Calculated volume per atom and density of crystals that contain tellurium

The volume per atom and density of 11 crystals that contain tellurium appear in the table that follows. They come from calculations with LDA, carried out in CP2K. The mean atomic mass is not a result of the calculations. It follows directly from the chemical formula. One should expect LDA to underestimate volumes slightly compared with measurement, and hence to give densities slightly too high.

```
crystal        structure  volume per atom (Å³)  density (g/cm³)  mean atomic mass (u)
AlGaCu2Te4           I-4                 26.45            5.761                  91.8
HgTe         zinc blende                 33.94            8.030                 164.1
GaCdBiTe             R3m                 32.00            6.730                 129.7
SnBiSbTe4         P2_1/m                 31.84            7.151                 137.1
Cd2Hg2Te3Se           Pm                 32.22            7.007                 136.0
Mo4Te2SeS5            Pm                 19.21            6.326                  73.2
CdCu2SiTe4          Aem2                 27.25            5.926                  97.2
GaGeTe              R-3m                 26.74            5.589                  90.0
Bi2Sb2Te5S            Cm                 30.89            7.158                 133.2
SbAsTe2Se             C2                 28.14            6.266                 106.2
GeSnTe4           Cmc2_1                 29.52            6.580                 117.0
```

The mean atomic mass and the volume per atom broadly rise together: the crystals with a higher mean atomic mass are, for the most part, those with a larger volume per atom. Compare AlGaCu2Te4 with GaGeTe: AlGaCu2Te4 has the higher mean atomic mass, 91.8 u as against 90.0 u, and yet its volume per atom (26.45 Å³) is smaller than that of GaGeTe (26.74 Å³).